# Table of density, volume per atom and density of states near the Fermi level for crystals that contain sulfur

Listed here are 10 crystals that contain sulfur together with their density, volume per atom and density of states near the Fermi level, as calculated in CP2K at the LDA level.

```
crystal    structure  density (g/cm³)  volume per atom (Å³)  DOS within 0.2 eV of the Fermi level (states/eV per atom)
HgPbTeS         P3m1              7.5                31.567                                                        0.0
ZnSnPbS4         R3m              5.1                23.990                                                        0.3
SbAs2Te2S      P-3m1              6.5                23.956                                                        0.5
Cd4TeSeS2       P4mm              6.7                22.184                                                        0.2
Cd4SnSeS4        R3m              6.2                20.622                                                        0.1
ZnSnS2        P4/mmm              5.4                19.256                                                        0.2
TiMoS4          P2/m              4.3                17.345                                                        0.5
Na2Mn2CS        P4mm              3.2                17.174                                                        0.6
KCu4S3        P4/mmm              5.0                16.137                                                        0.4
GeSO          P4/nmm              5.1                13.007                                                        0.5
```

Of the crystals listed, HgPbTeS has the highest density (7.5 g/cm³) and Na2Mn2CS the lowest (3.2 g/cm³). As a rule, though not always, a higher density comes with a lower density of states near the Fermi level. SbAs2Te2S and ZnSnPbS4 run against this trend. The density of SbAs2Te2S is higher (6.5 g/cm³ versus 5.1 g/cm³), while its density of states near the Fermi level is higher (0.5 states/eV per atom versus 0.3 states/eV per atom). Crystals that contain tellurium, of which there are 3, have a mean density of 6.9 g/cm³. The rest average 4.9 g/cm³.